### Table of crystals that contain magnesium: mean nearest-neighbour distance and elastic constant C33

With MACE-MPA-0 in MACE 0.3.16, the mean nearest-neighbour distance and elastic constant C33 were calculated for 12 crystals that contain magnesium. The results are listed in the table.

| crystal | structure | mean nearest-neighbour distance (Å) | C33 (GPa) |
|---|---|---|---|
| Mg3ZnSn2O8 | R-3m | 2.03 | 269.9 |
| LiMgGa2Ge2 | P3m1 | 2.69 | 61.0 |
| MgSnPbTe3 | P3m1 | 3.12 | 65.2 |
| Mg2Ga3InO8 | R-3m | 2.02 | 287.8 |
| MgGa2Sb2 | R-3m | 2.72 | 61.0 |
| Mg2Zn2CdS5 | R3m | 2.41 | 106.7 |
| Mg3Se2S | I-4m2 | 2.54 | 64.6 |
| Mg2Cd2SeS3 | P3m1 | 2.53 | 78.6 |
| MgTiB2O6 | R-3 | 1.52 | 221.4 |
| Mg2GaIn3O8 | R-3m | 2.06 | 237.7 |
| Mg2Zn3CdTe6 | P3m1 | 2.74 | 75.2 |
| BaSrMg4Bi4 | P-3m1 | 3.08 | 49.4 |

A tendency is seen between mean nearest-neighbour distance and elastic constant C33. Where the mean nearest-neighbour distance is larger, the elastic constant C33 is mostly lower. MgSnPbTe3 is an exception. Its mean nearest-neighbour distance is larger than that of LiMgGa2Ge2 (3.12 Å against 2.69 Å). Yet its elastic constant C33, 65.2 GPa, is higher than that of LiMgGa2Ge2, 61.0 GPa. A further exception is given by Mg3ZnSn2O8 and MgTiB2O6. The mean nearest-neighbour distance of Mg3ZnSn2O8 is larger, 2.03 Å compared with 1.52 Å. Its elastic constant C33, however, is higher: 269.9 GPa for Mg3ZnSn2O8, 221.4 GPa for MgTiB2O6. At the top of the range in mean nearest-neighbour distance stands MgSnPbTe3, with 3.12 Å. At the bottom stands MgTiB2O6, with 1.52 Å.